Elastic constant C13, elastic constant C44 and Young's modulus across a set of crystals of space group R-3m

Here we look at 11 crystals of space group R-3m. For each one, the table gives the elastic constant C13, elastic constant C44 and Young's modulus, calculated with MACE-MPA-0+D3(BJ) using MACE 0.3.16.

| crystal | C13 (GPa) | C44 (GPa) | Young's modulus (GPa) |
|---|---|---|---|
| LiInO2 | 44.19 | 40 | 132.89 |
| InCuO2 | 87.40 | 13 | 82.53 |
| Zr5SiN8 | 122.59 | 49 | 174.58 |
| P2Te2Se | 24.80 | 20 | 51.38 |
| Bi2S3 | 18.02 | 16 | 43.55 |
| Bi3SbS6 | 19.53 | 16 | 42.28 |
| NaN3 | 24.83 | 15 | 40.52 |
| Sn2SeS3 | 26.78 | 26 | 70.66 |
| AlGaAg2O4 | 72.12 | 26 | 161.68 |
| NaCoO2 | 59.46 | 60 | 156.60 |
| ScInN2 | 89.48 | 93 | 270.75 |

- In this table, a higher Young's modulus mostly comes with a higher elastic constant C13. We should read this as a tendency, since not every pair of crystals follows it.
- One exception is given by Bi2S3 and NaN3, with values of Young's modulus of 43.55 GPa and 40.52 GPa and values of elastic constant C13 of 18.02 GPa and 24.83 GPa. Here the crystal with the higher Young's modulus, Bi2S3, has the lower elastic constant C13.
- It helps to compare groups. Among the 3 crystals that contain sulfur, the Young's modulus averages 52.16 GPa, whereas the remaining crystals average 133.87 GPa.
- The crystal with the highest Young's modulus is ScInN2 (270.75 GPa), and the one with the lowest Young's modulus is NaN3 (40.52 GPa).